For 10 crystals of space group C2/m, the Poisson's ratio, maximum zone-centre phonon frequency without LO shift and transverse speed of sound are given in the following table. The values were obtained from calculations with PET-OMat-S in UPET 0.3.1.

| crystal | Poisson's ratio | max. phonon at Γ, no LO shift (cm⁻¹) | transverse speed of sound (km/s) |
|---|---|---|---|
| ZrHf2MoC4 | 0.21 | 689.68 | 4.156 |
| ScIn7N8 | 0.25 | 533.34 | 3.420 |
| CoNi4 | 0.29 | 278.83 | 3.289 |
| Zr5SnN6 | 0.30 | 461.06 | 3.518 |
| Fe2NiPt | 0.30 | 248.48 | 2.546 |
| Al3Ni2Cu3 | 0.31 | 372.75 | 2.814 |
| TaW4 | 0.32 | 201.25 | 2.481 |
| Ni3Sn2Sb2 | 0.32 | 229.34 | 2.155 |
| ZrTaNb4N6 | 0.34 | 587.04 | 3.365 |
| Co3Ni2Si10 | 0.34 | 387.85 | 3.325 |

The transverse speed of sound ranges from 2.155 km/s for Ni3Sn2Sb2 to 4.156 km/s for ZrHf2MoC4. In general, the transverse speed of sound tends to be higher where the maximum zone-centre phonon frequency without LO shift is higher. This is a tendency, not a strict rule. An exception to this tendency is formed by ZrTaNb4N6 and Zr5SnN6. The maximum zone-centre phonon frequency without LO shift of ZrTaNb4N6 is higher (587.04 cm⁻¹ against 461.06 cm⁻¹), yet its transverse speed of sound (3.365 km/s) is lower than that of Zr5SnN6 (3.518 km/s).